This data set holds 12 crystals that contain cobalt with their Fermi velocity, density of states near the Fermi level and formation energy, all calculated with RPBE using SIESTA.

| crystal | mean Fermi velocity (×10⁵ m/s) | DOS within 0.2 eV of the Fermi level (states/eV per atom) | formation energy (eV/atom) |
|---|---|---|---|
| Al2CoRh (P4/mmm) | 3.64 | 0.39 | -0.80 |
| Al2Co (CdI2 type) | 5.24 | 0.41 | -0.23 |
| FeCo (CsCl type) | 3.88 | 0.61 | -0.11 |
| Hf2Co (antifluorite) | 3.56 | 0.84 | -0.03 |
| FeCo2Ni (P4/mmm) | 2.61 | 1.20 | 0.01 |
| Co3Ir (Cmmm) | 2.93 | 1.31 | 0.03 |
| CoPt (CsCl type) | 2.38 | 1.68 | 0.05 |
| Co3Rh (Cmmm) | 2.79 | 1.29 | 0.05 |
| CoW (Pmma) | 3.55 | 0.91 | 0.10 |
| Co3Ru (Cmmm) | 2.62 | 1.41 | 0.15 |
| Ta2Co (antifluorite) | 3.34 | 1.12 | 0.31 |
| CoAg (WC type) | 3.47 | 0.98 | 0.46 |

- A higher Fermi velocity tended to go with a lower density of states near the Fermi level in this table.
- An example that did not follow was Co3Ir against FeCo2Ni. The Fermi velocity was 2.93 ×10⁵ m/s for Co3Ir and 2.61 ×10⁵ m/s for FeCo2Ni, yet the density of states near the Fermi level of Co3Ir (1.31 states/eV per atom) was higher than that of FeCo2Ni (1.20 states/eV per atom).
- Of all entries, Al2Co had the highest Fermi velocity, at 5.24 ×10⁵ m/s, and CoPt the lowest, at 2.38 ×10⁵ m/s.